**A table of mean nearest-neighbour distance and surface energy for films with (10-10) faces**

Here we look at 20 films with (10-10) faces. For each one, the table gives the mean nearest-neighbour distance and surface energy, calculated with PET-OMat-S using UPET.

| crystal | crystal structure | film | mean nearest-neighbour distance (Å) | surface energy (J/m²) |
|---|---|---|---|---|
| ZrN(10-10) | NiAs type | 8.2 Å | 2.256 | 1.52 |
| FeNi(10-10) | R-3m | 3.6 Å | 2.413 | 2.33 |
| ScHfSi(10-10) | P6_3/mmc | 16.1 Å | 2.779 | 1.51 |
| TiCrSb2(10-10) | P-3m1 | 14.0 Å | 2.734 | 0.93 |
| MgNiO2(10-10) | R-3m | 3.5 Å | 2.004 | 1.80 |
| ZnSe(10-10) | P6_3mc | 3.4 Å | 2.402 | 0.23 |
| LaY(10-10) | R-3m | 5.3 Å | 3.394 | 0.83 |
| Zr3CN2(10-10) | P-3m1 | 11.4 Å | 2.194 | 2.52 |
| TaVC2(10-10) | R-3m | 3.6 Å | 2.059 | 2.56 |
| InP(10-10) | NiAs type | 10.1 Å | 2.757 | 0.51 |
| NiMoP2(10-10) | P6_3/mmc | 5.8 Å | 2.300 | 1.50 |
| Ta2AlC(10-10) | P6_3/mmc | 8.0 Å | 2.287 | 2.79 |
| ReB2(10-10) | P6_3/mmc | 10.1 Å | 1.924 | 3.13 |
| Mo2N(10-10) | P6_3/mmc | 7.5 Å | 2.125 | 2.42 |
| HfAl2(10-10) | P6_3/mmc | 9.0 Å | 2.734 | 1.61 |
| CaCdPb(10-10) | P-62m | 20.0 Å | 3.127 | 0.61 |
| MgCo2(10-10) | P6_3/mmc | 8.2 Å | 2.461 | 1.57 |
| Ta2N(10-10) | CdI2 type | 10.8 Å | 2.140 | 2.69 |
| YSc2N3(10-10) | P-3m1 | 5.6 Å | 2.041 | 2.65 |
| Ta2NbN3(10-10) | P-62m | 13.5 Å | 2.069 | 2.81 |

Among these crystals, the mean nearest-neighbour distance is largest for LaY(10-10), where it reaches 3.394 Å. It is smallest for ReB2(10-10), at 1.924 Å. Comparing any two crystals in the table, the one with the larger mean nearest-neighbour distance will usually have the lower surface energy. This is a general pattern rather than a rule without exceptions. One exception is given by Ta2AlC(10-10) and MgNiO2(10-10), with values of mean nearest-neighbour distance of 2.287 Å and 2.004 Å and values of surface energy of 2.79 J/m² and 1.80 J/m². Here the crystal with the larger mean nearest-neighbour distance, Ta2AlC(10-10), has the higher surface energy. ZrN(10-10) and Ta2AlC(10-10) have nearly the same mean nearest-neighbour distance, 2.256 Å and 2.287 Å, but their surface energy differs clearly: 1.52 J/m² against 2.79 J/m².